For 9 crystals that contain cobalt, we calculated the volume per atom, shear modulus, bulk modulus and Poisson's ratio with r2SCAN, using the unnamed plane-wave code, and collect the results in the following table.

```
crystal	volume per atom (Å³)	shear modulus (GPa)	bulk modulus (GPa)	Poisson's ratio
Co7Ni2 (P-31m)	10.67	98	218	0.304
MnCo2Si (Heusler)	10.88	130	237	0.268
LiCoIrSi (R-3m)	11.05	129	217	0.252
TiNbCo6 (P-6m2)	11.43	124	247	0.284
GaCoCuRu (P4mm)	12.35	77	194	0.324
TaAlCoNi (P4mm)	12.69	100	210	0.293
Al6CoRh2Ru3 (Cmmm)	12.95	125	213	0.255
FeCo2Pb (Heusler)	14.02	58	160	0.338
CoGe2 (rutile)	16.52	56	120	0.298
```

Looking down the table, one sees that the bulk modulus mostly runs opposite to the volume per atom: crystals with a larger volume per atom usually have a lower bulk modulus. A comparison of TiNbCo6 with Co7Ni2 runs against this tendency: TiNbCo6 has a larger volume per atom (11.43 Å³ against 10.67 Å³), and yet its bulk modulus, 247 GPa, is higher than the 218 GPa of Co7Ni2. Among the crystals in the table, CoGe2 has the largest volume per atom (16.52 Å³) and Co7Ni2 has the smallest volume per atom (10.67 Å³).